Density of states near the Fermi level and lattice parameter a for crystals of space group P-3m1

Calculated values of density of states near the Fermi level and lattice parameter a for 8 crystals of space group P-3m1 follow. Method: r2SCAN-L. Program: VASP.

| crystal | DOS within 0.2 eV of the Fermi level (states/eV per atom) | a (Å) |
|---|---|---|
| Y3Mg2In | 0.9 | 5.32 |
| Y3Mg2Al | 0.9 | 5.24 |
| Ga3Cu2 | 0.4 | 4.18 |
| In3Cu2 | 0.4 | 4.51 |
| Y3Mg2Zn | 1.1 | 5.23 |
| Y3Mg2Sn | 0.6 | 5.30 |
| Cu2Sn3 | 0.4 | 4.34 |
| Al3Cu2 | 0.2 | 4.10 |

Al3Cu2 sits at the bottom in density of states near the Fermi level with 0.2 states/eV per atom. Y3Mg2Zn sits at the top with 1.1 states/eV per atom. In most cases, the density of states near the Fermi level is higher where the lattice parameter a is larger. One case against the trend: for Y3Mg2Sn the lattice parameter a is 5.30 Å and the density of states near the Fermi level is 0.6 states/eV per atom, for Y3Mg2Zn the lattice parameter a is 5.23 Å and the density of states near the Fermi level is 1.1 states/eV per atom. The larger lattice parameter a here comes with the lower density of states near the Fermi level. Mean density of states near the Fermi level: 0.9 states/eV per atom for the 4 crystals that contain yttrium, 0.4 states/eV per atom for the rest.